Computed values for elemental crystals: longitudinal speed of sound, elastic constant C11 and transverse speed of sound

Here is what I got for 13 elemental crystals. The table lists their longitudinal speed of sound, elastic constant C11 and transverse speed of sound, all calculated with PBE in CP2K.

```json
[
  {"crystal": "Ba (bcc)", "longitudinal speed of sound (km/s)": 2.14, "C11 (GPa)": 12, "transverse speed of sound (km/s)": 1.267},
  {"crystal": "Sn (P6_3/mmc)", "longitudinal speed of sound (km/s)": 3.43, "C11 (GPa)": 66, "transverse speed of sound (km/s)": 1.993},
  {"crystal": "Y (fcc)", "longitudinal speed of sound (km/s)": 3.91, "C11 (GPa)": 58, "transverse speed of sound (km/s)": 2.229},
  {"crystal": "Zr (fcc)", "longitudinal speed of sound (km/s)": 4.55, "C11 (GPa)": 114, "transverse speed of sound (km/s)": 2.258},
  {"crystal": "V (bcc)", "longitudinal speed of sound (km/s)": 5.99, "C11 (GPa)": 265, "transverse speed of sound (km/s)": 2.297},
  {"crystal": "Sc (fcc)", "longitudinal speed of sound (km/s)": 5.19, "C11 (GPa)": 70, "transverse speed of sound (km/s)": 2.676},
  {"crystal": "W (bcc)", "longitudinal speed of sound (km/s)": 5.17, "C11 (GPa)": 524, "transverse speed of sound (km/s)": 2.830},
  {"crystal": "Mo (bcc)", "longitudinal speed of sound (km/s)": 6.45, "C11 (GPa)": 467, "transverse speed of sound (km/s)": 3.414},
  {"crystal": "Tc (fcc)", "longitudinal speed of sound (km/s)": 6.61, "C11 (GPa)": 434, "transverse speed of sound (km/s)": 3.518},
  {"crystal": "Cr (bcc)", "longitudinal speed of sound (km/s)": 7.54, "C11 (GPa)": 494, "transverse speed of sound (km/s)": 4.127},
  {"crystal": "Si (P6_3/mmc)", "longitudinal speed of sound (km/s)": 8.65, "C11 (GPa)": 182, "transverse speed of sound (km/s)": 5.222},
  {"crystal": "Si (diamond)", "longitudinal speed of sound (km/s)": 8.73, "C11 (GPa)": 155, "transverse speed of sound (km/s)": 5.274},
  {"crystal": "C (diamond)", "longitudinal speed of sound (km/s)": 17.98, "C11 (GPa)": 1054, "transverse speed of sound (km/s)": 12.248}
]
```

The transverse speed of sound ranges from 1.267 km/s for Ba up to 12.248 km/s for C. I see a tendency for a higher transverse speed of sound to come with a higher longitudinal speed of sound, with a few entries that don't follow it. It doesn't hold for every pair. For W I get a transverse speed of sound of 2.830 km/s and a longitudinal speed of sound of 5.17 km/s, for V a transverse speed of sound of 2.297 km/s and a longitudinal speed of sound of 5.99 km/s, so W has the higher transverse speed of sound but its longitudinal speed of sound is lower.